Calculated effective electron mass and band gap for crystals that contain zinc

For 6 crystals that contain zinc, I calculated the effective electron mass and band gap with PBE+U in Quantum ESPRESSO, and the results are in the table below. These calculations start from structures that had already been relaxed with PBE. Keep in mind that the mean atomic mass comes from the formula, not from the calculations.

```
crystal       structure  electron mass (mₑ)  band gap (eV)  mean atomic mass (u)
ZnBe2CdTeSe3       Pmm2                0.15            1.0                 70.04
MgZnIn4O8         F-43m                0.21            1.5                 48.35
MgZnGa4O8         F-43m                0.25            2.7                 35.47
Zn2SiO4          I4/mmm                0.28            1.5                 31.83
MgSc4ZnO8         F-43m                0.56            3.6                 28.39
MgZnW2O8             P2                1.73            3.1                 48.78
```

- Crystals with a larger effective electron mass mostly have a larger band gap as well, though not in every case.
- Zn2SiO4 doesn't follow this. Its effective electron mass is larger than that of MgZnGa4O8 (0.28 mₑ against 0.25 mₑ), yet its band gap, 1.5 eV, is smaller than the 2.7 eV of MgZnGa4O8.
- In terms of effective electron mass, the range runs from 0.15 mₑ for ZnBe2CdTeSe3 up to 1.73 mₑ for MgZnW2O8.

Whether all of these crystals can be made is not something these calculations tell us. Some are known only on paper.